We look at the volume per atom, density and minimum direct gap of 13 crystals that contain boron. The numbers are calculated, not measured. The method is PBE+D3, and the program is VASP.

\begin{tabular}{lrrr}
\hline
crystal & volume per atom (Å³) & density (g/cm³) & minimum direct gap (eV) \\
\hline
BAs (zinc blende) & 13.7 & 5.18 & 3.267 \\
B2SbP (R3m) & 14.8 & 4.90 & 1.478 \\
GaBP2 (P3m1) & 15.7 & 3.76 & 0.997 \\
BN (zinc blende) & 5.9 & 3.49 & 8.816 \\
BP (wurtzite) & 11.6 & 3.00 & 2.738 \\
AlBPN (R3m) & 11.5 & 2.99 & 1.662 \\
AlBP2 (P-4m2) & 15.8 & 2.63 & 0.738 \\
AlBP2 (P3m1) & 15.9 & 2.61 & 1.255 \\
KBe2BO3F2 (R-3c) & 12.0 & 2.36 & 6.210 \\
KBe2BO3F2 (R32) & 12.0 & 2.36 & 6.224 \\
AlBPN (P-6m2) & 14.9 & 2.31 & 0.583 \\
AlB3N4 (P-6m2) & 11.1 & 2.16 & 2.592 \\
AlB3P4 (P-6m2) & 18.6 & 2.04 & 0.207 \\
\hline
\end{tabular}

Crystals with a larger volume per atom mostly have a smaller minimum direct gap. This is a tendency, not a strict rule. One exception is KBe2BO3F2 (R32) against AlB3N4. KBe2BO3F2 (R32) has the larger volume per atom (12.0 Å³ against 11.1 Å³). Yet its minimum direct gap is larger: 6.224 eV against 2.592 eV.

BAs and AlBPN (R3m) give another counterexample. Here BAs has a larger volume per atom than AlBPN (R3m), at 13.7 Å³ versus 11.5 Å³. But the minimum direct gap of BAs is larger, at 3.267 eV versus 1.662 eV. The 8 crystals that contain phosphorus have a mean minimum direct gap of 1.207 eV. The others have a mean of 5.422 eV. BN has the largest minimum direct gap here, 8.816 eV. AlB3P4 has the smallest, 0.207 eV. The calculations treat all these crystals alike. They do not reveal whether each can be made. Some exist only on paper.